These are my PBE results from GPAW 26.7.0 for 11 crystals that contain manganese, listing the degree of spin polarisation near the Fermi level and mean nearest-neighbour distance of each.

\begin{tabular}{lrr}
\hline
crystal & degree of spin polarisation (\%) & mean nearest-neighbour distance (Å) \\
\hline
MnO (P4\_2/mmc) & 17 & 1.980 \\
MnNiRhPb (F-43m) & 32 & 2.733 \\
MnFeNi4Pd2 (P-4m2) & 44 & 2.590 \\
MnCo2Ge (Heusler) & 97 & 2.486 \\
MgMnGe (P4/nmm) & 27 & 2.594 \\
MnBi (NiAs type) & 6 & 2.869 \\
Mn2GaSi (Pmn2\_1) & 27 & 2.422 \\
MnMoSi2 (P2\_1) & 1 & 2.387 \\
MnAu2 (I4/mmm) & 4 & 2.790 \\
MnCoS (half-Heusler) & 98 & 2.358 \\
MnHg (CsCl type) & 60 & 2.861 \\
\hline
\end{tabular}

I can't see any clear relation between the mean nearest-neighbour distance and the degree of spin polarisation near the Fermi level in this table. MnMoSi2 and MnCoS are a good example that a similar mean nearest-neighbour distance doesn't mean a similar degree of spin polarisation near the Fermi level. The mean nearest-neighbour distance values are 2.387 Å and 2.358 Å, the degree of spin polarisation near the Fermi level values 1 % and 98 %.